The surface energy, minimum direct gap, mean nearest-neighbour distance and electron affinity of films with (111) faces

The table below listed the surface energy, minimum direct gap, mean nearest-neighbour distance and electron affinity of 7 films with (111) faces, all calculated with PBE in GPAW 26.7.0.

\begin{tabular}{lrrrrrr}
\hline
crystal & crystal structure & film & surface energy (J/m²) & minimum direct gap (eV) & mean nearest-neighbour distance (Å) & electron affinity (eV) \\
\hline
K2PdCl6(111) & Fm-3m & 17.2 Å & 0.06 & 1.262 & 2.5862 & 5.603 \\
Rb2SnBr6(111) & Fm-3m & 6.4 Å & 0.05 & 1.737 & 2.8636 & 4.690 \\
Cs2TeCl6(111) & Fm-3m & 6.2 Å & 0.05 & 3.043 & 2.8089 & 3.279 \\
Li2Te(111) & antifluorite & 11.3 Å & 0.22 & 3.078 & 2.7789 & 1.716 \\
BaF2(111) & fluorite & 3.6 Å & 0.31 & 5.636 & 2.7010 & 1.478 \\
SrF2(111) & fluorite & 6.8 Å & 0.34 & 6.311 & 2.5036 & 1.434 \\
Li2S(111) & antifluorite & 16.5 Å & 0.33 & 3.578 & 2.4622 & 1.050 \\
\hline
\end{tabular}

As a rule, though not without exceptions, the crystals with the larger mean nearest-neighbour distance were those with the lower surface energy. For Li2Te(111) compared with K2PdCl6(111), the tendency was reversed. The mean nearest-neighbour distance was 2.7789 Å against 2.5862 Å, while the surface energy was 0.22 J/m² against 0.06 J/m², so Li2Te(111) had the larger mean nearest-neighbour distance and still the higher surface energy.